**Calculated volume per atom and Young's modulus of crystals of three elements**

For 17 crystals of three elements, the volume per atom and Young's modulus were calculated with WC, using SIESTA 5.4.2. The table collects the results.

```
crystal          structure  volume per atom (Å³)  Young's modulus (GPa)
Hg4Te3S              P-43m                  31.4                     44
BaLi2O2           I4_1/amd                  15.8                     79
ZrHfN2              P4/mmm                  11.7                    414
TlCuS2               P-4m2                  22.3                     55
Li8SeS3              Pm-3m                  16.2                     70
Ga2SbAs               P3m1                  26.2                     82
PtTeS                F-43m                  24.6                     56
Hf2CN               P4/mmm                  11.9                    486
LiBeAs              P4/nmm                  14.2                     97
LiNbO3                 R3c                  10.6                    167
Cd3BN3              P4/mmm                  13.3                     96
Zn3CdO4               Amm2                  13.2                     74
TaFeSb        half-Heusler                  17.2                    252
BaSnO3    cubic perovskite                  14.4                    242
BaLi2Se2            I4/mmm                  22.7                     64
KNa3O2               Pn-3m                  16.4                     44
AlCuSn                Ima2                  17.4                     91
```

Crystals with a higher Young's modulus mostly have a smaller volume per atom. Compare TaFeSb with Zn3CdO4: a higher Young's modulus for TaFeSb (252 GPa against 74 GPa) comes with a larger volume per atom (17.2 Å³ against 13.2 Å³). Among the 3 crystals that contain nitrogen, the mean Young's modulus is 332 GPa. The other crystals give a mean of 101 GPa.